We consider 11 crystals that contain aluminium. Their elastic constant C13, elastic constant C33 and Grüneisen parameter were computed in UPET at the PET-OMAD-S level and are listed below.

| crystal | structure | C13 (GPa) | C33 (GPa) | Grüneisen parameter at 300 K |
|---|---|---|---|---|
| Sc3AlN4 | I4/mmm | 120.2 | 431.88 | 2.7 |
| GaAl3As4 | P-4m2 | 50.3 | 98.48 | 0.5 |
| AlGa2InAs4 | I-42m | 47.4 | 89.85 | 0.6 |
| Al3InSb4 | R3m | 25.6 | 95.12 | 0.4 |
| AlIn2Sb2P | I-4m2 | 39.6 | 72.28 | 0.6 |
| Al3NiPtRh | P4mm | 165.2 | 194.33 | 2.4 |
| YAl2Si2 | P-3m1 | 60.0 | 121.66 | 1.1 |
| AlGa2InAs4 | P-4m2 | 47.8 | 90.11 | 0.6 |
| NbAlRu2 | P4/mmm | 134.3 | 396.87 | 1.7 |
| AlGa2P3 | P3m1 | 41.5 | 156.95 | 0.5 |
| HfAl3 | I4/mmm | 49.4 | 197.35 | 1.6 |

The Grüneisen parameter spans a range from 0.4 for Al3InSb4 to 2.7 for Sc3AlN4. A trend is visible. Crystals with a larger Grüneisen parameter mostly show a higher elastic constant C13. AlGa2InAs4 (I-42m) is an exception. Its Grüneisen parameter is larger than that of GaAl3As4 (0.6 against 0.5). Yet its elastic constant C13, 47.4 GPa, is lower than that of GaAl3As4, 50.3 GPa. The mean Grüneisen parameter is 0.6 among the 4 crystals that contain indium. It is 1.5 among all other entries.

The results say nothing about whether every crystal here can be made. Several may exist only on paper.